This memo covers 11 crystals that contain lutetium. Their band gaps come from r2SCAN calculations run in GPAW and are given in the table that follows. Structural relaxation was done separately, with PBEsol, ahead of the calculations reported here. Unlike the other columns, the mean atomic mass needs no calculation, since the formula alone determines it.

| crystal | structure | mean atomic mass (u) | band gap (eV) |
|---|---|---|---|
| LuN | rock salt | 94.49 | 0.2 |
| LuAlO3 | P6_3/mmc | 49.99 | 4.2 |
| LuYAl2O6 | R32 | 41.38 | 6.0 |
| LiLuF4 | I4_1/a | 42.98 | 8.0 |
| LuIn3 | Cu3Au type | 129.86 | 0.0 |
| LuYAl2O6 | P-3m1 | 41.38 | 4.3 |
| LuPd3 | Cu3Au type | 123.56 | 0.0 |
| LuAgO2 | R-3m | 78.71 | 2.6 |
| Lu2InSbO6 | R3 | 68.25 | 2.5 |
| LuVHg | I4mm | 142.17 | 0.3 |
| LuNi2B2C | I4/mmm | 54.33 | 0.0 |

The table shows an inverse tendency between band gap and mean atomic mass. A larger band gap mostly comes with a lower mean atomic mass. When LuVHg and LuNi2B2C are compared, the tendency is reversed: LuVHg has the larger band gap, 0.3 eV against 0.0 eV, yet its mean atomic mass is higher, 142.17 u against 54.33 u. Averaged over the 3 crystals that contain aluminium, the band gap is 4.8 eV, compared with 1.7 eV for the remaining crystals.